# Calculated band gaps of crystals of space group Cm

The data cover 8 crystals of space group Cm. Their band gaps were computed in VASP at the r2SCAN level. The crystal structures had been relaxed with rev-vdW-DF2 before these calculations. The mean atomic mass follows directly from the formula of each crystal.

```json
[
  {"crystal": "Cd2Si2As3I3", "band gap (eV)": 0.000, "mean atomic mass (u)": 88.6},
  {"crystal": "Zn7GeO8", "band gap (eV)": 0.587, "mean atomic mass (u)": 41.1},
  {"crystal": "ZnPb3O4", "band gap (eV)": 1.090, "mean atomic mass (u)": 93.9},
  {"crystal": "GeBiSbSe4", "band gap (eV)": 0.352, "mean atomic mass (u)": 102.8},
  {"crystal": "W2Mo2Te7S", "band gap (eV)": 0.684, "mean atomic mass (u)": 123.7},
  {"crystal": "WMoTe4", "band gap (eV)": 0.942, "mean atomic mass (u)": 131.7},
  {"crystal": "Nb2W2Te7S", "band gap (eV)": 0.000, "mean atomic mass (u)": 123.2},
  {"crystal": "PtWTe4", "band gap (eV)": 0.000, "mean atomic mass (u)": 148.2}
]
```

W2Mo2Te7S and Nb2W2Te7S have nearly the same mean atomic mass, at 123.7 u and 123.2 u. Their values of the band gap differ clearly, at 0.684 eV and 0.000 eV. No clear link between the mean atomic mass and the band gap appears in these data.